Calculations with SevenNet-0 in SevenNet 0.13.0 were carried out for 14 crystals that contain selenium, and the resulting formation energy, density and mean nearest-neighbour distance are collected below.

| crystal | structure | formation energy (eV/atom) | density (g/cm³) | mean nearest-neighbour distance (Å) |
|---|---|---|---|---|
| Mg4Se3S | Pm | -1.2873 | 2.920 | 2.5372 |
| MgGeSe3 | R-3 | -0.5067 | 4.788 | 2.5980 |
| Zn2TeSe | P3m1 | -0.5829 | 5.264 | 2.5442 |
| Cd6TeSe5 | P3m1 | -0.5996 | 5.351 | 2.7030 |
| Nb2CdSe6 | P4_2/mnm | -0.5052 | 5.443 | 2.5743 |
| GaIn2Cu3Se6 | P-4m2 | -0.4566 | 5.452 | 2.4764 |
| GePbSe4 | Cmmm | 0.0144 | 5.732 | 2.5949 |
| LaTiSeO2 | P4/mmm | -2.3575 | 5.972 | 2.2991 |
| Fe4Se3S3 | R32 | -0.3408 | 5.989 | 2.3066 |
| ZrHfSnSe6 | P3m1 | -0.8868 | 6.392 | 2.7928 |
| Zr2SeN | P4/mmm | -0.9723 | 7.005 | 2.5175 |
| SnPb2Se3 | P-3m1 | -0.5280 | 7.267 | 3.0750 |
| Pb4SeS3 | I4/mmm | -0.5453 | 7.483 | 3.0106 |
| SnPbSeO2 | I4mm | -0.9151 | 8.066 | 2.4177 |

For the crystals listed, the formation energy shows no clear dependence on the density. A similar density does not imply a similar formation energy: LaTiSeO2 and Fe4Se3S3, with 5.972 g/cm³ and 5.989 g/cm³, have a formation energy of -2.3575 eV/atom and -0.3408 eV/atom, respectively.

Some of the crystals considered exist only on paper. Calculations of this kind do not settle whether all of them can be made.